The density, mean nearest-neighbour distance, formation energy and minimum direct gap shown here were obtained from PBE calculations in VASP for 7 crystals that contain tungsten.

| crystal | density (g/cm³) | mean nearest-neighbour distance (Å) | formation energy (eV/atom) | minimum direct gap (eV) |
|---|---|---|---|---|
| Na2TiWO6 (R3) | 5.3 | 1.9748 | -2.418 | 2.25 |
| WMoO6 (P4/n) | 5.5 | 1.8208 | -2.058 | 0.54 |
| Li2WGeO6 (R-3) | 6.2 | 1.9276 | -2.010 | 3.07 |
| Li2HfWO6 (C2) | 6.2 | 1.9787 | -2.574 | 3.52 |
| Ba2CaWO6 (I4/m) | 6.5 | 2.1542 | -2.830 | 2.91 |
| ScCuW2O8 (P2) | 7.1 | 1.9087 | -2.198 | 0.95 |
| InAgW2O8 (I-4) | 7.7 | 1.9172 | -1.690 | 0.84 |

Ba2CaWO6 came out with the largest mean nearest-neighbour distance, 2.1542 Å, and WMoO6 with the smallest mean nearest-neighbour distance, 1.8208 Å. When the crystals were compared, those with a larger minimum direct gap mostly also had a larger mean nearest-neighbour distance. Li2WGeO6 and Na2TiWO6 went against this. With 3.07 eV, Li2WGeO6 had a larger minimum direct gap than Na2TiWO6, which had 2.25 eV. Even so, the mean nearest-neighbour distance of Li2WGeO6, 1.9276 Å, was smaller than that of Na2TiWO6, 1.9748 Å.